The table below gives calculated values of the effective electron mass, volume per atom and density for 15 crystals of four elements. All calculations used r2SCAN as implemented in the unnamed plane-wave code.

```
crystal               electron mass (mₑ)  volume per atom (Å³)  density (g/cm³)
Cs6Br3ClO (R-3c)                   0.399                 42.56              3.9
AlIn2Cu3O6 (C2/m)                  0.543                 12.33              6.1
MgGeSnO5 (Amm2)                    0.304                 11.80              5.2
LiGe2BiO6 (P4/mmm)                 0.241                 10.51              7.2
GaCdCuS3 (Cc)                      0.142                 20.67              4.6
Lu3YNi4Sb4 (P-43m)                 0.706                 20.36              9.1
YAl2InO6 (Cm)                      0.349                 11.29              5.2
ZnAu2SiS4 (I-42m)                  0.147                 20.44              6.3
LiAl3Ag2Te6 (P31m)                 0.270                 26.94              5.5
AlGa3P2N2 (Cm)                     0.173                 15.30              4.4
Sc4AlInN6 (C2)                     0.430                 11.10              5.1
KLiTa2O6 (R3)                      0.765                 12.37              6.8
NaLiCu2Se2 (Immm)                  0.390                 25.74              3.4
AlAuSeS (I2_12_12_1)               0.214                 22.43              6.2
ThRbCuS3 (Cmcm)                    1.050                 26.41              5.0
```

No clear relation between effective electron mass and density is apparent in this table. Among the crystals listed, the largest effective electron mass is found for ThRbCuS3, at 1.050 mₑ, while GaCdCuS3 has the smallest, at 0.142 mₑ.